Results for point defects in crystals that contain carbon: outward shift of the neighbours, density of states near the Fermi level and maximum shift of a host atom

I computed the outward shift of the neighbours, density of states near the Fermi level and maximum shift of a host atom for 10 point defects in crystals that contain carbon with PBE, using VASP, and collect the results in the following table.

| crystal | crystal structure | defect | mean outward shift of neighbours (Å) | DOS within 0.4 eV of the Fermi level (states/eV per atom) | max. shift of a host atom (Å) |
|---|---|---|---|---|---|
| Si2GeSnC2 | P3m1 | C vacancy (next to 1 Si), cell of 23 atoms | -0.089 | 0.2 | 0.112 |
| ZrTa2C3 | P-3m1 | Ta-on-Zr antisite, cell of 24 atoms | -0.047 | 0.3 | 0.048 |
| TaC | rock salt | Ta vacancy, cell of 31 atoms | 0.017 | 0.3 | 0.067 |
| HfTaC2 | P-6m2 | Hf vacancy, cell of 31 atoms | 0.026 | 0.3 | 0.094 |
| ZrHfAl4C5 | R3m | Al vacancy (site 2 of 4), cell of 32 atoms | 0.038 | 0.3 | 0.138 |
| ZrTa4C5 | C2/m | Ta vacancy (site 1 of 2), cell of 29 atoms | 0.064 | 0.3 | 0.114 |
| HfC | rock salt | Hf vacancy, cell of 31 atoms | 0.096 | 0.3 | 0.096 |
| Hf3CN2 | P-3m1 | Hf vacancy (next to 3 C and 3 N), +0.8% biaxial strain in the (0001) plane, cell of 23 atoms | 0.100 | 0.2 | 0.128 |
| Zr2CN | P-3m1 | Zr vacancy (next to 3 C and 3 N), cell of 35 atoms | 0.142 | 0.3 | 0.168 |
| NbC | zinc blende | Nb vacancy, cell of 31 atoms | 0.190 | 0.4 | 0.190 |

The maximum shift of a host atom is largest for the Nb vacancy in NbC, with 0.190 Å, and smallest for the Ta-on-Zr antisite in ZrTa2C3, with 0.048 Å. Crystals with a larger maximum shift of a host atom mostly have a larger outward shift of the neighbours as well.

One counterexample is the C vacancy in Si2GeSnC2 compared with the Ta vacancy in TaC. Its maximum shift of a host atom is larger (0.112 Å versus 0.067 Å), while its outward shift of the neighbours is smaller (-0.089 Å versus 0.017 Å). Averaged over the 4 crystals that contain tantalum, the maximum shift of a host atom is 0.081 Å. The remaining crystals average 0.139 Å.